**Calculated surface energy and work function for films with (110) faces**

Below are surface energy and work function for 10 films with (110) faces. They come from calculations with PBEsol, carried out in GPAW.

```json
[
  {"crystal": "RhPb(110)", "crystal structure": "CsCl type", "film": "9.4 Å", "surface energy (J/m²)": 0.48, "work function (eV)": 4.284},
  {"crystal": "SnSe(110)", "crystal structure": "rock salt", "film": "6.4 Å", "surface energy (J/m²)": 0.56, "work function (eV)": 4.146},
  {"crystal": "MnPtSb(110)", "crystal structure": "half-Heusler", "film": "6.5 Å", "surface energy (J/m²)": 1.24, "work function (eV)": 4.612},
  {"crystal": "AlCu(110)", "crystal structure": "P4/mmm", "film": "9.8 Å", "surface energy (J/m²)": 1.28, "work function (eV)": 4.554},
  {"crystal": "AlCoAgPt(110)", "crystal structure": "F-43m", "film": "8.6 Å", "surface energy (J/m²)": 1.50, "work function (eV)": 4.793},
  {"crystal": "LuNiSb(110)", "crystal structure": "half-Heusler", "film": "6.6 Å", "surface energy (J/m²)": 1.53, "work function (eV)": 4.053},
  {"crystal": "TiAl(110)", "crystal structure": "P4/mmm", "film": "11.9 Å", "surface energy (J/m²)": 1.81, "work function (eV)": 4.138},
  {"crystal": "MnZn(110)", "crystal structure": "CsCl type", "film": "8.3 Å", "surface energy (J/m²)": 1.90, "work function (eV)": 4.768},
  {"crystal": "TaNb(110)", "crystal structure": "CsCl type", "film": "9.3 Å", "surface energy (J/m²)": 2.43, "work function (eV)": 4.735},
  {"crystal": "Fe4Ni(110)", "crystal structure": "I4/m", "film": "13.3 Å", "surface energy (J/m²)": 2.99, "work function (eV)": 4.196}
]
```

Sorting by surface energy does not bring the work functions into any recognisable order. The highest surface energy in the table belongs to Fe4Ni(110) (2.99 J/m²), the lowest to RhPb(110) (0.48 J/m²).